I calculated the formation energy and volume per atom of 19 crystals of space group P3m1 with PET-OMat-S, using UPET 0.3.1, and collect the results in the table below. I obtained the mean atomic mass from the chemical formula alone, not from the calculations.

| crystal | mean atomic mass (u) | formation energy (eV/atom) | volume per atom (Å³) |
|---|---|---|---|
| Sc2AsN | 44.71 | -1.09 | 20.3 |
| Cs2Ta2Se3S3 | 96.08 | -1.09 | 31.7 |
| B4PN3 | 14.53 | -0.65 | 7.2 |
| TiCdN2 | 47.07 | -0.58 | 12.4 |
| MgCd5Te4Se2 | 104.56 | -0.57 | 33.8 |
| NbCrW2N4 | 71.08 | -0.55 | 10.1 |
| Al3In3PN5 | 43.87 | -0.45 | 14.4 |
| Be3HgTe2S2 | 68.37 | -0.41 | 21.5 |
| TaNbCrMoC2 | 74.30 | -0.30 | 12.7 |
| B3P2N | 18.06 | -0.27 | 9.8 |
| Al3Sb2As | 66.56 | -0.23 | 27.9 |
| AgBiAsI | 129.67 | -0.12 | 29.8 |
| Pt2RuMo3Si3 | 95.93 | -0.12 | 16.9 |
| In2NiAgAu | 118.63 | -0.07 | 19.6 |
| InAu2Sb3 | 145.67 | 0.01 | 31.0 |
| Ni2NCl | 41.71 | 0.04 | 13.4 |
| Co9Pd5 | 75.89 | 0.07 | 12.7 |
| In4CoCu3 | 88.61 | 0.27 | 18.8 |
| NbGe2Pb2C | 110.76 | 0.67 | 23.6 |

I observe a general tendency for the volume per atom to be larger in crystals whose mean atomic mass is higher, with some exceptions. The trend breaks down for Pt2RuMo3Si3 relative to Al3Sb2As. Its mean atomic mass is higher, at 95.93 u against 66.56 u, but its volume per atom is smaller, at 16.9 Å³ against 27.9 Å³. I also find the opposite behaviour for Co9Pd5 and Sc2AsN, where the higher mean atomic mass belongs to Co9Pd5 (75.89 u, compared with 44.71 u for Sc2AsN) but the volume per atom of Co9Pd5, 12.7 Å³, is smaller than the 20.3 Å³ obtained for Sc2AsN. Averaged over the 7 crystals that contain nitrogen, the volume per atom is 12.5 Å³. For the other crystals the mean is 23.3 Å³.